**Computed c-axis phonon-limited resistivity at 300 K and electron mean free path at 300 K for a set of crystals of space group P-62m**

The following table holds the c-axis phonon-limited resistivity at 300 K and electron mean free path at 300 K of 7 crystals of space group P-62m. The values come from calculations in the unnamed plane-wave code with PBEsol.

| crystal | c-axis phonon-limited resistivity at 300 K (μΩ cm) | electron mean free path at 300 K (nm) |
|---|---|---|
| ScTi5 | 92.5 | 3.02 |
| Sc3Al3Ga2Ni | 28.9 | 9.76 |
| Al2Pd | 28.2 | 7.85 |
| Sc3Al3Ga2Ru | 23.8 | 7.40 |
| AlAu5 | 7.3 | 10.62 |
| AlAg5 | 3.8 | 22.23 |
| AlCu5 | 3.0 | 24.39 |

The c-axis phonon-limited resistivity at 300 K is highest for ScTi5, at 92.5 μΩ cm, and lowest for AlCu5, at 3.0 μΩ cm. In most cases, a longer electron mean free path at 300 K goes with a lower c-axis phonon-limited resistivity at 300 K.

Sc3Al3Ga2Ni and Sc3Al3Ga2Ru depart from this tendency. The electron mean free path at 300 K of Sc3Al3Ga2Ni is longer (9.76 nm against 7.40 nm), but its c-axis phonon-limited resistivity at 300 K is higher (28.9 μΩ cm against 23.8 μΩ cm). For the 3 crystals that contain scandium, the mean c-axis phonon-limited resistivity at 300 K is 48.4 μΩ cm. The remaining entries average 10.6 μΩ cm. In the series AlCu5 3.0 μΩ cm, AlAg5 3.8 μΩ cm, AlAu5 7.3 μΩ cm, one element moves down a group of the periodic table, and the c-axis phonon-limited resistivity at 300 K rises at every step.